Below are 7 crystals of space group I4mm. Their degree of spin polarisation near the Fermi level, maximum atomic spin moment, density and mean nearest-neighbour distance were calculated using PBEsol as implemented in VASP 6.6.1.

| crystal | degree of spin polarisation (%) | max. spin moment of an atom (μB) | density (g/cm³) | mean nearest-neighbour distance (Å) |
|---|---|---|---|---|
| SmInRh2Bi | 78 | 5.502 | 10.1 | 2.765 |
| LuMn2AlAs | 15 | 2.008 | 8.1 | 2.510 |
| BaCo2AsP | 22 | 0.262 | 6.6 | 2.430 |
| Hf2Ti2VN5 | 6 | 0.264 | 9.4 | 2.097 |
| Ti2CrC2N | 25 | 1.301 | 5.6 | 2.070 |
| HfCrRuN3 | 59 | 2.565 | 10.4 | 2.061 |
| BaHfFeO4 | 66 | 2.226 | 7.9 | 2.053 |

Across these crystals, the degree of spin polarisation near the Fermi level shows no clear trend with the mean nearest-neighbour distance.